Calculated values of formation energy and minimum optical phonon frequency are reported here for 17 crystals of space group R-3 that contain oxygen. They were obtained with MACE at the MACE-MPA-0 level.

```
crystal        formation energy (eV/atom)  min. optical phonon at Γ (cm⁻¹)
HfSn3O8                            −2.189                           −113.5
Cd4SiGeSn2O12                      −1.640                             27.5
MgTiBi2O6                          −2.210                             74.0
La4Si3O12                          −3.203                           −131.0
ZrHgB2O6                           −2.417                             87.0
TiCdB2O6                           −2.514                            133.6
La2PtGeO6                          −2.299                           −109.2
AlGaO3                             −2.563                            169.2
MgHfB2O6                           −3.015                            151.2
SiSn3O8                            −1.884                             88.6
Li2NbOsO6                          −2.024                            133.6
Na2MgSi2O6                         −2.460                            118.8
TiAlBi2O6                          −2.188                             85.0
Al3InO6                            −2.728                            131.5
Sr2LaRuO6                          −2.518                             90.8
MgHgC2O6                           −1.663                            101.5
La2MgHfO6                          −3.506                            −50.1
```

We find no consistent trend linking the minimum optical phonon frequency to the formation energy among the entries listed. The formation energy ranges from −3.506 eV/atom for La2MgHfO6 to −1.640 eV/atom for Cd4SiGeSn2O12.

Negative values in this table denote imaginary phonon frequencies, which indicate that the structure is not stable in this form.